This table holds calculated band gap and electron affinity for 17 films with (100) faces. The method is PBE0@PBE, and the program is GPAW. Before these calculations, the structures had been relaxed with PBEsol.

\begin{tabular}{lrrrr}
\hline
crystal & crystal structure & film & band gap (eV) & electron affinity (eV) \\
\hline
BaSrH2Cl2(100) & – & 9 Å, Sr at the surface & 5.9 & 0.85 \\
Al2GaP2N(100) & Imm2 & 3.6 Å & 2.9 & 3.43 \\
Si2Ge2AsN3O2(100) & – & 10 Å, As at the surface & 3.1 & 3.15 \\
Y2Si3N4O3(100) & P-42\_1m & 3.8 Å & 4.6 & 1.70 \\
SnSiO4(100) & Pmn2\_1 & 7.4 Å & 3.0 & 5.25 \\
MgZn4S5(100) & I-4 & 8.6 Å & 3.5 & 3.63 \\
LiSbBr2F2(100) & Pmn2\_1 & 5.9 Å & 4.0 & 3.05 \\
LiGaS2(100) & Pna2\_1 & 16.4 Å & 4.4 & 2.84 \\
Si2Ge(100) & C2/m & 11.7 Å, H-capped & 2.2 & 3.02 \\
Si3GeSn2(100) & I-4m2 & 4.1 Å, H-capped & 2.8 & 2.78 \\
HfMoO5(100) & Pmn2\_1 & 7.7 Å & 4.5 & 4.07 \\
Mg5ZnO6(100) & C2/m & 19.0 Å & 5.6 & 1.16 \\
Al4N3F3(100) & C2 & 16.2 Å & 3.7 & 2.40 \\
Ga3SbAs2(100) & Imm2 & 8.3 Å & 2.1 & 3.35 \\
Li3PS4(100) & I-42m & 5.5 Å & 4.6 & 2.20 \\
ZrHfO4(100) & Pmmn & 3.6 Å & 6.2 & 1.41 \\
BaSrZr2O6(100) & I-42m & 5.8 Å & 5.8 & 0.83 \\
\hline
\end{tabular}

Crystals with a larger band gap mostly have a smaller electron affinity. Si3GeSn2(100) and HfMoO5(100) are one counterexample. The band gap of HfMoO5(100) (4.5 eV) is larger than that of Si3GeSn2(100) (2.8 eV), but the electron affinity of HfMoO5(100) (4.07 eV) is larger than that of Si3GeSn2(100) (2.78 eV).